Crystals of two elements: calculated transverse speed of sound, net spin moment per atom and volume per atom

Here we gather the calculated transverse speed of sound, net spin moment per atom and volume per atom of 7 crystals of two elements. Every value was obtained with PBEsol using the unnamed code.

```
crystal     structure  transverse speed of sound (km/s)  net moment per atom (μB)  volume per atom (Å³)
Gd2O3            R-3c                             2.640                       2.8                  15.0
Co2B     antifluorite                             2.862                       0.4                   9.1
Ni7Au           Fm-3m                             2.876                       0.5                  11.3
Ni7Cu           Fm-3m                             3.229                       0.5                  10.5
Fe3Co5         I4/mmm                             2.999                       1.9                  10.7
CoPt             R-3m                             2.805                       1.1                  13.1
HfFe2     cubic Laves                             2.727                       1.0                  13.6
```

Ni7Cu stands out with a transverse speed of sound of 3.229 km/s, the highest in the table, while the transverse speed of sound of Gd2O3, at 2.640 km/s, is the lowest. A general trend links the two properties, in that a larger volume per atom usually comes with a lower transverse speed of sound. A counterexample is provided by Fe3Co5, whose volume per atom of 10.7 Å³ is larger than the 9.1 Å³ of Co2B, while its transverse speed of sound (2.999 km/s) is nevertheless higher than the 2.862 km/s of Co2B.